Below are elastic constant C11, Young's modulus and density of states near the Fermi level of 8 crystals of space group P3m1, all computed with PBE in VASP.

\begin{tabular}{lrrr}
\hline
crystal & C11 (GPa) & Young's modulus (GPa) & DOS within 0.2 eV of the Fermi level (states/eV per atom) \\
\hline
MoSi3C4 & 432.6 & 348 & 0.18 \\
TaNbC & 440.0 & 319 & 0.29 \\
AlWN2 & 374.4 & 272 & 0.68 \\
AlB2AsP2 & 224.3 & 200 & 0.22 \\
Al3CuPt & 204.9 & 178 & 0.21 \\
HfMoC & 373.5 & 162 & 0.65 \\
Al2AsN & 142.8 & 113 & 0.11 \\
Si5Pb & 117.0 & 95 & 0.15 \\
\hline
\end{tabular}

A higher Young's modulus tends to go with a higher elastic constant C11. Compare MoSi3C4 with TaNbC. With 348 GPa, MoSi3C4 has the higher Young's modulus (against 319 GPa), yet its elastic constant C11 of 432.6 GPa is lower than the 440.0 GPa of TaNbC.